Below are the ionisation energy, surface energy and band gap of 9 films that contain arsenic. They were calculated with SIESTA 5.4.2, using LDA.

\begin{tabular}{lrrrrr}
\hline
crystal & crystal structure & film & ionisation energy (eV) & surface energy (J/m²) & band gap (eV) \\
\hline
CaBe2As2(11-20) & P-3m1 & 7.6 Å & 4.21 & 1.037 & 1.4 \\
GaAs(110) & zinc blende & 10.0 Å & 5.06 & 0.821 & 0.8 \\
AlGaAsN(11-20) & P3m1 & 5.3 Å & 5.15 & 0.612 & 0.9 \\
Ga3AsP2(010) & Imm2 & 11.7 Å & 5.20 & 1.005 & 0.8 \\
InAs(110) & zinc blende & 4.4 Å & 5.25 & 0.558 & 1.5 \\
GaAlAs2(010) & Cm & 11.9 Å & 5.31 & 0.805 & 1.4 \\
In3As2N(11-20) & P3m1 & 4.0 Å & 5.38 & 0.440 & 1.6 \\
Ga3As2P(11-20) & P3m1 & 3.9 Å & 5.39 & 0.717 & 1.6 \\
Hg2AsI(11-20) & R3m & 4.4 Å & 5.79 & 0.231 & 2.3 \\
\hline
\end{tabular}

Crystals with a higher surface energy mostly had a smaller band gap. Against this tendency, the band gap of CaBe2As2(11-20) (1.4 eV) was larger than that of GaAs(110) (0.8 eV), even though its surface energy was higher (1.037 J/m² against 0.821 J/m²). Of the entries, 5 contain gallium. Their mean surface energy was 0.792 J/m², compared with 0.567 J/m² for the others. Of all entries, the surface energy of CaBe2As2(11-20) was highest (1.037 J/m²), and that of Hg2AsI(11-20) was lowest (0.231 J/m²).